A survey of density and mean nearest-neighbour distance in crystals that contain zinc

Calculations with PBEsol in VASP 6.6.1 supplied the density and mean nearest-neighbour distance for the 18 crystals that contain zinc listed here. Unlike the other columns, the mean atomic mass was not calculated but derived from each formula.

```
crystal         structure  density (g/cm³)  mean atomic mass (u)  mean nearest-neighbour distance (Å)
SrCaZn4Bi4           P2/m              7.4                122.51                                 2.87
ZnCdSnPbAs4           I-4              6.1                100.42                                 2.54
SrZrZn4Sb4           P2/m              6.4                 92.74                                 2.74
ZnAlPd6            P4/mmm             10.7                 91.36                                 2.71
ZnPd               P4/mmm             10.4                 85.90                                 2.63
ZnCd3Se2S2           Pmm2              5.2                 78.08                                 2.47
Zn5CdAs4            P-42m              5.9                 73.90                                 2.53
Zn2Cu3Pd            P-3m1              9.4                 71.30                                 2.47
ZnAg6Cl8            Fm-3m              5.2                 66.41                                 2.60
LaTaZn2N4           I-4m2              8.1                 63.33                                 2.15
ZnCo            CsCl type              9.1                 62.16                                 2.45
Mg2ZnCd3Se2S4        P3m1              4.2                 61.45                                 2.47
CdZnS2              P-6m2              4.7                 60.48                                 2.42
Zn2SeS         I2_12_12_1              4.8                 60.45                                 2.35
Zn2SnO3            I4/mmm              6.8                 49.58                                 2.11
Zn3CdO4                Cm              6.0                 46.57                                 2.00
Mg3Zn2HgO6             Cm              5.5                 41.69                                 1.99
Ca4ZnO5              R-3m              4.0                 30.57                                 2.32
```

The mean nearest-neighbour distance ranges from 1.99 Å for Mg3Zn2HgO6 to 2.87 Å for SrCaZn4Bi4. As a rule, though not without exceptions, the mean atomic mass rises with the mean nearest-neighbour distance. The tendency does not hold everywhere. For ZnAg6Cl8, the mean nearest-neighbour distance is 2.60 Å, above the 2.47 Å of ZnCd3Se2S2, but the mean atomic mass of ZnAg6Cl8, 66.41 u, is lower than that of ZnCd3Se2S2, 78.08 u.